Here we give the band gap on the k-point mesh and formation energy of 8 crystals that contain silver. The values come from PBE+U calculations in VASP. Zero stands for any gap under 0.1 eV.

```
crystal       structure  gap on the k-point mesh (eV)  formation energy (eV/atom)
Eu6Ag23P          Fm-3m                          0.00                       -0.24
Gd2TmGa8Ag3        Immm                          0.00                       -0.43
Gd3Ag2As3      P6_3/mmc                          0.00                       -0.92
NaFe2AgO3    P2_12_12_1                          0.22                       -1.20
MnFe2Ag3O6        P-3m1                          0.00                       -1.29
V2Ag3AuO6            Pc                          1.14                       -1.31
Mn2Ag2Ge2O7        Ama2                          0.83                       -1.65
Gd5AgS8             I-4                          1.54                       -2.09
```

As a rule, the formation energy is lower where the band gap on the k-point mesh is larger. The rule does not always hold. Compare NaFe2AgO3 and MnFe2Ag3O6: band gap on the k-point mesh 0.22 eV and 0.00 eV, formation energy -1.20 eV/atom and -1.29 eV/atom. Here the crystal with the larger band gap on the k-point mesh has the higher formation energy, against the trend.